### Crystals of space group P-3m1: elastic constant C33, density and volume per atom

Calculated elastic constant C33, density and volume per atom are given for 15 crystals of space group P-3m1, using SevenNet-l3i5 as implemented in SevenNet.

```
crystal	C33 (GPa)	density (g/cm³)	volume per atom (Å³)
RbAgI2	27.0	4.6	40.04
HgSnPb4Se6	67.1	7.8	28.73
ScGa2InSe6	27.6	4.9	26.21
HgSnPb4S6	77.7	7.2	25.84
Mg2ZrHfSi2	119.6	5.7	18.19
Ag8OF3	184.2	8.3	15.51
CoIr2Si6	256.3	7.8	14.56
Hf2AlW2C3	210.7	12.1	13.53
Hf3Mo3Si2C4	274.1	9.7	13.24
Co2Ir	369.1	13.9	12.38
Sc2InN3	316.4	5.7	12.03
Hf2TiC2N	432.1	10.5	11.63
Sc2GaN3	372.2	5.1	10.94
HfTi2CN2	407.6	8.2	10.62
Sc2AlN3	436.8	4.2	10.45
```

- We find the lowest elastic constant C33 for RbAgI2, 27.0 GPa, and the highest for Sc2AlN3, 436.8 GPa.
- Crystals with a larger volume per atom tend to have a lower elastic constant C33.
- For HgSnPb4Se6 and ScGa2InSe6, the trend is reversed: 28.73 Å³ against 26.21 Å³ in volume per atom, but 67.1 GPa against 27.6 GPa in elastic constant C33, so the elastic constant C33 of HgSnPb4Se6 is higher.
- Elastic constant C33 decreases monotonically along Sc2AlN3 436.8 GPa, Sc2GaN3 372.2 GPa, Sc2InN3 316.4 GPa, where a single element moves down its group.
- A mean elastic constant C33 of 393.0 GPa is found for the 5 crystals that contain nitrogen. The remaining crystals average 161.3 GPa.